Listed below are 16 crystals that contain gold together with their elastic constant C33, shear modulus, mean nearest-neighbour distance and density. The values come from PET-OMat-S calculations performed in UPET.

```
crystal,C33 (GPa),shear modulus (GPa),mean nearest-neighbour distance (Å),density (g/cm³)
K5AuSb2 (R-3m),38.68,6.8,3.27,3.474
InAu2BiSb2 (R3m),57.74,4.3,2.90,9.763
AuSnTeSe (R3m),70.61,13.3,2.89,8.448
AgAuSn2 (P-6m2),105.77,13.2,2.86,9.382
Au5Pt3 (P4mm),189.54,24.9,2.85,19.203
Ca3Au3Sb2P (P-6),89.00,19.0,2.83,7.808
Au3Pt4 (R3m),248.91,31.2,2.82,19.710
NaAu2 (P6/mmm),148.29,20.9,2.82,11.701
Zr2FeAu3 (R-3m),208.32,37.9,2.77,12.713
InAuTeSe (R3m),52.04,9.0,2.73,6.705
FeAuTe2 (P-3m1),110.78,15.0,2.69,9.937
Mn2NiAuSb2 (R3m),141.83,28.6,2.59,8.533
Zn2CuAuGe2 (R3m),121.81,16.0,2.52,8.322
Ni3Au (R-3m),276.28,59.1,2.50,12.049
AuAsO2 (R-3m),270.29,22.3,2.10,8.474
AlFeAu2O4 (R-3m),390.42,76.5,2.00,9.629
```

Among the crystals listed, AlFeAu2O4 has the highest shear modulus, at 76.5 GPa, while InAu2BiSb2 has the lowest, at 4.3 GPa. In general, the elastic constant C33 rises with the shear modulus, though not in every case. A case that does not fit is the comparison of Ca3Au3Sb2P (shear modulus 19.0 GPa, elastic constant C33 89.00 GPa) with FeAuTe2 (shear modulus 15.0 GPa, elastic constant C33 110.78 GPa), where the higher shear modulus is accompanied by a lower elastic constant C33. Splitting the table by whether the crystals contain iron gives mean shear moduli of 43.1 GPa for those 3 and 20.7 GPa for the rest.